### Results for crystals of space group C2/m that contain sulfur: band gaps

The table lists the band gaps of 13 crystals of space group C2/m that contain sulfur, calculated with PBEsol in FLEUR. The crystal structures were relaxed beforehand with a different method, r2SCAN. The mean atomic mass requires no calculation beyond the formula itself. These calculations do not show whether all of these crystals can be made, and some exist only on paper.

| crystal | mean atomic mass (u) | band gap (eV) |
|---|---|---|
| Sn2Pb3S5 | 101.9 | 0.00 |
| Ge6Te3Se2S | 84.0 | 0.18 |
| Ti5Se2S2 | 51.3 | 0.00 |
| Li2ScSbS4 | 38.6 | 1.08 |
| Pb5SeS4 | 124.3 | 0.32 |
| Ti5S8 | 38.1 | 0.00 |
| Li2ScAsS4 | 32.7 | 1.51 |
| Pt2WSnS8 | 79.1 | 0.00 |
| KTl2Bi3S6 | 105.6 | 0.79 |
| Pb7SeS6 | 123.0 | 0.32 |
| TiPt2SnS8 | 67.8 | 0.28 |
| Sn4Te2SeS | 105.1 | 0.00 |
| Li2ScBiS4 | 49.5 | 1.54 |

In the series Li2ScAsS4 1.51 eV, Li2ScSbS4 1.08 eV, Li2ScBiS4 1.54 eV, one element moves down its group, but the band gap neither rises nor falls throughout. The mean atomic mass does not follow the band gap in any clear way here. The 3 crystals that contain scandium have a mean band gap of 1.38 eV, the others a mean of 0.19 eV.